Volume per atom and band gap of crystals that contain arsenic

Values of volume per atom and band gap for 7 crystals that contain arsenic are given below. They were computed with the unnamed code using r2SCAN+rVV10+SOC.

```
crystal,structure,volume per atom (Å³),band gap (eV)
CdPbAs2,I-42d,29.39,0.000
TlAsF6,R-3,14.41,5.122
CsAsF6,R-3,16.08,6.772
MgBeGe2As4,I-4,21.97,0.797
RbAsF6,R-3,14.31,6.687
MgBePb2As4,I-4,25.70,0.000
MgBeSi2As4,I-4,20.99,1.326
```

Mean band gap: 6.194 eV for the 3 crystals that contain fluorine, 0.531 eV for the rest. In most cases, the larger the band gap, the smaller the volume per atom. The tendency does not hold for CsAsF6 compared with TlAsF6. Although CsAsF6 has the larger band gap (6.772 eV, against 5.122 eV for TlAsF6), its volume per atom of 16.08 Å³ is larger than the 14.41 Å³ of TlAsF6.